Table: band gap on the k-point mesh and maximum atomic spin moment, crystals that contain iron

Calculated band gap on the k-point mesh and maximum atomic spin moment for 9 crystals that contain iron (r2SCAN, VASP). Before these runs the structures were relaxed with a different method, PBE+U. Gaps under 0.1 eV are given as zero. The mean atomic mass is not a calculated result but follows from the formula.

| crystal | structure | gap on the k-point mesh (eV) | max. spin moment of an atom (μB) | mean atomic mass (u) |
|---|---|---|---|---|
| Sr3Fe2Ge4O14 | C2 | 1.47 | 4.09 | 39 |
| Cs3Fe2NiF9 | C2 | 1.06 | 3.68 | 49 |
| Mn2FeF9 | C2/c | 0.83 | 4.31 | 28 |
| SrYFe2O5 | I4/mmm | 0.77 | 3.83 | 41 |
| Lu2FeO4 | Cmce | 0.56 | 3.54 | 67 |
| Ti2FeAgF11 | C2/m | 0.43 | 3.79 | 31 |
| Fe6PtGe2O9 | I-42m | 0.00 | 3.74 | 46 |
| Ti2Mn2FeO8 | Cmce | 0.00 | 4.11 | 30 |
| YFeRe2O8 | P2/c | 0.00 | 3.69 | 54 |

On the whole, crystals with a larger maximum atomic spin moment have a lower mean atomic mass, though not without exception. Sr3Fe2Ge4O14 goes against this: its maximum atomic spin moment is larger than that of Ti2FeAgF11 (4.09 μB against 3.79 μB), yet its mean atomic mass of 39 u is higher than the 31 u of Ti2FeAgF11. The largest maximum atomic spin moment in the table is that of Mn2FeF9 (4.31 μB), the smallest that of Lu2FeO4 (3.54 μB).